Mean nearest-neighbour distance and net spin moment per atom for films that contain cobalt

Below are 8 films that contain cobalt with their mean nearest-neighbour distance and net spin moment per atom. All values are calculated: PBE, run in the unnamed code.

```
crystal	crystal structure	film	mean nearest-neighbour distance (Å)	net moment per atom (μB)
CoF3(10-10)	R-3c	5.9 Å	1.810	1.000
Fe3CoB2(110)	Fmm2	7.2 Å	2.046	1.235
CoAs(010)	Pnma	5.2 Å	2.268	0.175
Mn2CoSi(110)	F-43m	4.0 Å	2.410	2.014
CoCu(100)	C2/m	4.1 Å	2.412	0.849
Ga3CoPt2(001)	–	8 Å, Co at the surface	2.459	0.178
Al6CoIr5(010)	Cmmm	19.1 Å	2.537	0.026
ScTaCo2(110)	P4/mmm	6.5 Å	2.552	0.065
```

Of all entries, Mn2CoSi(110) has the largest net spin moment per atom (2.014 μB) and Al6CoIr5(010) the smallest (0.026 μB). The mean nearest-neighbour distance and the net spin moment per atom tend to move in opposite directions here. Compare Mn2CoSi(110) and CoF3(10-10). The mean nearest-neighbour distance of Mn2CoSi(110) is larger (2.410 Å against 1.810 Å), but its net spin moment per atom, 2.014 μB, is larger than that of CoF3(10-10), 1.000 μB. The mean nearest-neighbour distance hardly differs between Mn2CoSi(110) (2.410 Å) and CoCu(100) (2.412 Å). The net spin moment per atom does: 2.014 μB against 0.849 μB.